Table of densities of states near the Fermi level for crystals of four elements

For 12 crystals of four elements, densities of states near the Fermi level were calculated with AM05 using SIESTA. The results are given below. The geometries are those obtained from an earlier relaxation with LDA. Unlike the other quantities, the mean atomic mass requires no calculation of the crystal. It is fixed by the formula.

```
crystal     structure  DOS within 0.2 eV of the Fermi level (states/eV per atom)  mean atomic mass (u)
In2CdGeO6       P-6m2                                                       0.08                  51.1
Cu2Ag2PF         P4mm                                                       0.08                  65.5
Ca2CuCl2O2     I4/mmm                                                       0.12                  35.2
TiMnPb2O6      P4/mmm                                                       0.16                  61.3
NiPdPt2Si4         Pm                                                       0.26                  83.5
La2GaAg4Pb       R-3m                                                       0.27                 123.3
La2AlRuO6      P4/mmm                                                       0.28                  50.2
AlCoNiAs       Pmc2_1                                                       0.32                  54.9
ZrMoCN           P3m1                                                       0.37                  53.3
Sr2MnCoO6      P4/mmm                                                       0.58                  38.5
La2TiBiO6       Fm-3m                                                       0.72                  63.1
Mn6ZnGeC2      P4/mmm                                                       0.77                  49.2
```

The 3 crystals that contain manganese have a mean density of states near the Fermi level of 0.50 states/eV per atom. The others have a mean of 0.28 states/eV per atom. Mean atomic mass and density of states near the Fermi level do not follow each other in any evident way here.